I calculated the lattice parameter c and mean nearest-neighbour distance of 12 crystals of the CdI2 type with optB88-vdW, running SIESTA 5.4.2, and set out the values in the table below.

```
crystal  c (Å)  mean nearest-neighbour distance (Å)
SnO2     4.480                                2.144
V2C      4.518                                2.033
Ta2C     4.957                                2.202
PdSe2    5.021                                2.573
PdTe2    5.295                                2.769
IrTe2    5.686                                2.716
CdCl2    5.785                                2.680
HfS2     5.808                                2.552
HfSe2    6.204                                2.690
Cu2Pt    6.390                                2.578
HfTe2    6.784                                2.904
Ag2Pt    7.182                                2.852
```

There is a tendency, though not a strict one, for the lattice parameter c to increase with the mean nearest-neighbour distance. Consider PdTe2 and Cu2Pt. The mean nearest-neighbour distance is 2.769 Å for PdTe2 and 2.578 Å for Cu2Pt, so PdTe2 has the larger mean nearest-neighbour distance. Its lattice parameter c, however, is smaller: 5.295 Å, as against 6.390 Å. Of the crystals in the table, Ag2Pt has the largest lattice parameter c, 7.182 Å, and SnO2 the smallest, 4.480 Å. In the series HfS2 5.808 Å, HfSe2 6.204 Å, HfTe2 6.784 Å, where only one element changes, passing down a group of the periodic table, the lattice parameter c rises at each step. With a mean nearest-neighbour distance of 2.573 Å, PdSe2 is very close to Cu2Pt at 2.578 Å. The lattice parameter c, on the other hand, is 5.021 Å for PdSe2 and 6.390 Å for Cu2Pt.